# Mean nearest-neighbour distance and surface energy for a set of films with (010) faces

We report calculated mean nearest-neighbour distance and surface energy for 15 films with (010) faces. Calculations used PET-OMAD-S in UPET 0.3.1.

| crystal | crystal structure | film | mean nearest-neighbour distance (Å) | surface energy (J/m²) |
|---|---|---|---|---|
| Si2SnN4(010) | P2_1/m | 4.6 Å | 1.73 | 2.18 |
| GeTe2O6(010) | P2_1/c | 6.9 Å | 1.93 | 0.36 |
| Sc3AlN4(010) | C2/m | 6.2 Å | 1.98 | 2.60 |
| Al3SbPN(010) | Cm | 3.6 Å | 2.03 | 0.55 |
| GaInS3(010) | Cm | 3.8 Å | 2.27 | 0.31 |
| RhSi(010) | P2_1/c | 4.6 Å | 2.35 | 1.84 |
| Ga4SbAs2P(010) | Cm | 4.1 Å | 2.38 | 0.54 |
| Pd2SiGe(010) | P2_1/m | 7.0 Å | 2.40 | 1.37 |
| AlGa3InAs5(010) | Cm | 8.3 Å | 2.46 | 0.62 |
| GaIn2AsP2(010) | Imm2 | 8.3 Å | 2.47 | 0.67 |
| In2Cu(010) | C2/m | 6.9 Å | 2.55 | 0.58 |
| GaInSbAs(010) | Pmm2 | 19.8 Å | 2.60 | 0.48 |
| AlIn2Sb2As(010) | Imm2 | 13.2 Å | 2.62 | 0.42 |
| Cu2AgSn(010) | P2_1/m | 6.5 Å | 2.63 | 0.92 |
| Ca2In(010) | Pnma | 5.3 Å | 3.23 | 0.50 |

Surface energy and mean nearest-neighbour distance show no systematic correlation here.